The table lists the defect formation energy and density of states near the Fermi level of 12 chromium vacancies, calculated with PBEsol in Quantum ESPRESSO.

```
crystal  crystal structure                                      defect  defect formation energy (eV)  DOS within 0.4 eV of the Fermi level (states/eV per atom)
Cr3WO8                Cmmm  Cr vacancy (site 1 of 2), cell of 23 atoms                         4.811                                                      0.302
CrO2              P4_2/mnm                Cr vacancy, cell of 23 atoms                         0.372                                                      0.378
Ti3CrN4             P4/mmm                Cr vacancy, cell of 31 atoms                         0.693                                                      0.388
CrMo3N4              P-3m1                Cr vacancy, cell of 31 atoms                         0.327                                                      0.434
CrMoC2            P6_3/mmc                Cr vacancy, cell of 31 atoms                         6.047                                                      0.462
TiCrC2                R-3m                Cr vacancy, cell of 27 atoms                         4.986                                                      0.488
CrMoN2                Pmm2                Cr vacancy, cell of 31 atoms                         1.063                                                      0.541
Cr3MoB4               Amm2  Cr vacancy (site 2 of 2), cell of 23 atoms                         2.683                                                      0.550
Cr3Ge                Pm-3n                Cr vacancy, cell of 31 atoms                         1.937                                                      0.766
Cr                     bcc                Cr vacancy, cell of 31 atoms                         3.017                                                      0.767
Cr2GaC            P6_3/mmc                Cr vacancy, cell of 31 atoms                         1.646                                                      0.770
MnCrB2                Amm2                Cr vacancy, cell of 23 atoms                         2.844                                                      0.811
```

The Cr vacancy in MnCrB2 has the highest density of states near the Fermi level in the table, and the Cr vacancy in Cr3WO8 has the lowest density of states near the Fermi level. Ordering the crystals by defect formation energy does not produce a recognizable trend in the density of states near the Fermi level. The defects are neutral, and their energies refer to atoms exchanged with the pure elements.